**Table of densities of states near the Fermi level for crystals that contain arsenic**

Listed below are 13 crystals that contain arsenic. Their densities of states near the Fermi level were calculated in VASP 6.6.1 with LDA. Crystal structures relaxed with PBEsol before these calculations. The mean atomic mass is not calculated but taken from the formula.

| crystal | structure | mean atomic mass (u) | DOS within 0.2 eV of the Fermi level (states/eV per atom) |
|---|---|---|---|
| Ti6GaAs | P-6m2 | 53.98 | 0.923 |
| TaNbAsP | Imm2 | 94.94 | 0.162 |
| MnAlFeAs | P2_1 | 53.17 | 0.829 |
| Li2Fe2AsP | P4mm | 38.58 | 0.564 |
| GaIn2SbAs2 | P3m1 | 95.16 | 0.070 |
| NaFeAs | P4/nmm | 51.25 | 0.501 |
| BaFe2AsP | I4mm | 70.98 | 0.558 |
| AlGa3As2N2 | Cmm2 | 51.75 | 0.143 |
| InBiSbAs | R3m | 130.12 | 0.576 |
| Nb3Si4As2 | C222 | 60.10 | 0.337 |
| LiZrSiAs | P4/nmm | 50.29 | 0.199 |
| SrNiCuAs2 | I-4m2 | 71.94 | 0.378 |
| BaFe2As2 | I4/mmm | 79.77 | 0.673 |

Between density of states near the Fermi level and mean atomic mass there is no clear trend in these data. Averaged over the 5 crystals that contain iron, density of states near the Fermi level is 0.625 states/eV per atom. The remaining crystals average 0.349 states/eV per atom. Ti6GaAs has the highest density of states near the Fermi level (0.923 states/eV per atom), and GaIn2SbAs2 has the lowest density of states near the Fermi level (0.070 states/eV per atom).